Crystals of space group R-3m that contain carbon: computed lattice parameter c, density and band gap

For 6 crystals of space group R-3m that contain carbon we compute the lattice parameter c, density and band gap with OFR2 in VASP 6.6.1. The table gives the values. We compute the mean atomic mass from the formula rather than from the simulations.

| crystal | c (Å) | mean atomic mass (u) | density (g/cm³) | band gap (eV) |
|---|---|---|---|---|
| MgCN2 | 14.131 | 16 | 2.5 | 3.71 |
| Hf2AlC | 21.404 | 99 | 10.1 | 0.00 |
| Ti2AlC | 20.567 | 34 | 4.1 | 0.00 |
| ZnCN2 | 14.009 | 26 | 4.2 | 2.03 |
| SrCN2 | 15.066 | 32 | 3.1 | 3.12 |
| CdCN2 | 14.539 | 38 | 4.8 | 2.28 |

Sorting by density, we find that the band gap mostly falls as the density rises. CdCN2 departs from this tendency. Its density is higher than that of Ti2AlC (4.8 g/cm³ against 4.1 g/cm³), but its band gap is larger (2.28 eV against 0.00 eV).